**Computed surface energy and work function, films that contain tungsten**

For 17 films that contain tungsten, surface energy and work function were calculated with r2SCAN, using VASP 6.6.1. The results are collected below.

```
crystal          crystal structure    film  surface energy (J/m²)  work function (eV)
Ir3W(10-10)               P6_3/mmc  14.3 Å                   3.18                 5.1
RhW(100)                      Pmma   8.8 Å                   2.58                 4.9
W2MoSi4Ge2(100)               Fmm2   4.6 Å                   2.01                 4.7
Ta3WN4(100)                   Imm2   7.3 Å                   2.94                 4.7
TaWMo(010)                    Amm2   9.0 Å                   3.10                 4.7
TaW3Mo(010)                   Fmm2   4.5 Å                   3.15                 4.7
Ta3WMo2(110)                P4/mmm   4.5 Å                   2.96                 4.6
TaWN2(100)                    Imm2   5.8 Å                   2.57                 4.6
NbWMo(010)                    Fmm2  11.3 Å                   2.96                 4.6
Ta4WMo5(110)                P4/mmm   9.0 Å                   2.94                 4.6
TaWMoSi6(100)                 Fmm2   9.1 Å                   2.29                 4.2
V4W3(101)                   I4/mmm   9.1 Å                   3.42                 4.0
TaW(100)                      Cmmm   8.0 Å                   3.62                 4.0
Zr2WSi2(100)                P4/mbm  10.0 Å                   2.65                 3.9
WN2(11-20)                   P-6m2   5.8 Å                   3.67                 3.8
HfWC(11-20)                   P3m1   6.2 Å                   3.20                 3.4
ThWB4(010)                    Cmmm  14.4 Å                   2.32                 3.1
```

WN2(11-20) has the highest surface energy in the table (3.67 J/m²), and W2MoSi4Ge2(100) has the lowest surface energy (2.01 J/m²). Knowing the surface energy of a crystal in this table says little about its work function. Splitting the table by whether the crystals contain silicon gives a mean surface energy of 2.32 J/m² for those 3 and 3.04 J/m² for the others.